# Outward shift of the neighbours, maximum shift of a host atom and gap between filled and empty levels of platinum vacancies

The table lists the outward shift of the neighbours, maximum shift of a host atom and gap between filled and empty levels of 9 platinum vacancies, calculated with PBE in VASP.

| crystal | crystal structure | defect | mean outward shift of neighbours (Å) | max. shift of a host atom (Å) | gap between filled and empty levels (eV) |
|---|---|---|---|---|---|
| Rb2PtS2 | Immm | Pt vacancy, cell of 34 atoms | 0.325 | 0.4 | 0.000 |
| RbKPt4Se6 | R3m | Pt vacancy (6-fold site), cell of 23 atoms | 0.190 | 0.9 | 0.847 |
| Na2PtC2 | P-3m1 | Pt vacancy, cell of 29 atoms | -0.001 | 0.1 | 0.495 |
| V6PtSi | Pm-3 | Pt vacancy, cell of 31 atoms | -0.048 | 0.1 | 0.000 |
| YPtBi | half-Heusler | Pt vacancy, cell of 23 atoms | -0.055 | 0.1 | 0.000 |
| ZrPtSi | Pnma | Pt vacancy, cell of 23 atoms | -0.082 | 0.1 | 0.000 |
| PtSe2 | – | Pt vacancy, sheet, cell of 35 atoms | -0.092 | 0.7 | 0.458 |
| HfPtSi | half-Heusler | Pt vacancy, cell of 23 atoms | -0.124 | 0.3 | 0.632 |
| TiPtSi | I-4m2 | Pt vacancy, −0.8% biaxial strain in the (001) plane, cell of 23 atoms | -0.138 | 0.3 | 0.597 |

The gap between filled and empty levels and the outward shift of the neighbours appear to be unrelated for the crystals listed here.